For 10 crystals with the zinc-blende structure, the density and band gap were calculated with r2SCAN using the unnamed code, and the results are collected in the table below. The mean atomic mass is not a calculated result but follows directly from the chemical formula.

```
crystal  density (g/cm³)  band gap (eV)  mean atomic mass (u)
KF                  1.91            5.8                    29
KCl                 1.44            5.3                    37
ZnS                 4.14            2.7                    49
YP                  3.20            1.9                    60
GaSb                5.51            0.4                    96
HfSi                6.21            0.3                   103
PtP                 9.95            0.0                   113
SiSe                3.12            0.0                    54
TaAs                8.88            0.0                   128
MnAs                4.61            0.0                    65
```

Crystals with a higher density tend, on the whole, to have a higher mean atomic mass as well. An exception is KF compared with KCl: although the density of KF is higher (1.91 g/cm³ against 1.44 g/cm³), its mean atomic mass is lower (29 u against 37 u). The lower density of KCl compared with KF, despite its heavier atoms, is explained by its volume per atom: 43.14 Å³, as opposed to 25.32 Å³. Of the crystals listed, PtP has the highest density, at 9.95 g/cm³, and KCl the lowest density, at 1.44 g/cm³.